Table: minimum direct gap, electron affinity, ionisation energy and surface energy of films that contain barium

We ran PBE calculations in Quantum ESPRESSO 7.5 for 20 films that contain barium. The table gives the resulting minimum direct gap, electron affinity, ionisation energy and surface energy for each of them.

\begin{tabular}{lrrrrrr}
\hline
crystal & crystal structure & film & minimum direct gap (eV) & electron affinity (eV) & ionisation energy (eV) & surface energy (J/m²) \\
\hline
BaBrCl(100) & P4/nmm & 4.9 Å & 5.309 & 2.188 & 7.4 & 0.08 \\
BaF2(111) & fluorite & 7.2 Å & 6.078 & 1.206 & 7.2 & 0.27 \\
BaCa2F6(010) & Immm & 8.7 Å & 5.103 & 2.056 & 7.1 & 0.82 \\
BaCaF4(11-20) & R-3m & 6.3 Å & 5.223 & 1.030 & 6.3 & 0.39 \\
BaZrS3(100) & Pnma & 10.8 Å & 1.018 & 4.755 & 5.8 & 0.50 \\
Ba2CaMoO6(110) & Fm-3m & 9.0 Å & 1.945 & 3.211 & 5.2 & 0.87 \\
Ba2LaNbO6(010) & C2/m & 6.1 Å & 2.324 & 2.348 & 4.6 & 0.83 \\
Ba2TaBiO6(010) & C2/m & 9.1 Å & 1.044 & 3.483 & 4.5 & 0.81 \\
BaLaGaO4(100) & I4mm & 4.0 Å & 2.617 & 1.732 & 4.3 & 0.66 \\
BaAgO2(001) & Cmcm & 8.7 Å & 0.918 & 3.313 & 4.2 & 0.37 \\
Ba2S3(110) & I4\_1md & 8.6 Å & 2.159 & 1.992 & 4.1 & 0.37 \\
BaHfBiSb(11-20) & R3m & 4.4 Å & 0.801 & 3.187 & 4.0 & 0.44 \\
BaS(110) & rock salt & 13.7 Å & 2.034 & 1.920 & 3.9 & 0.65 \\
BaMg2P2(11-20) & P-3m1 & 6.6 Å & 1.132 & 2.975 & 3.8 & 0.75 \\
Ba2PbO4(001) & I4/mmm & 6.7 Å & 1.691 & 2.306 & 3.8 & 0.55 \\
Ba2SnO4(001) & I4/mmm & 6.7 Å & 2.244 & 1.430 & 3.6 & 0.48 \\
Ba3ZnP2S(110) & P4/mmm & 13.2 Å & 0.482 & 2.868 & 3.3 & 0.31 \\
Ba3Cd2Sb4(010) & C2/m & 4.9 Å & 0.695 & 2.746 & 3.3 & 0.49 \\
Ba2AgSb(110) & Heusler & 8.9 Å & 0.235 & 2.768 & 2.9 & 0.42 \\
BaO(110) & rock salt & 9.9 Å & 1.379 & 1.293 & 2.6 & 0.80 \\
\hline
\end{tabular}

On the whole, a larger minimum direct gap tends to come with a smaller electron affinity. An exception: BaBrCl(100) has a minimum direct gap of 5.309 eV and BaO(110) one of 1.379 eV, so the minimum direct gap of BaBrCl(100) is larger. Even so, the electron affinity of BaBrCl(100) (2.188 eV) is larger than that of BaO(110) (1.293 eV).

The 3 crystals that contain fluorine have a mean electron affinity of 1.431 eV, while the others average 2.619 eV. Looking at the electron affinity column, the values range from 1.030 eV for BaCaF4(11-20) up to 4.755 eV for BaZrS3(100).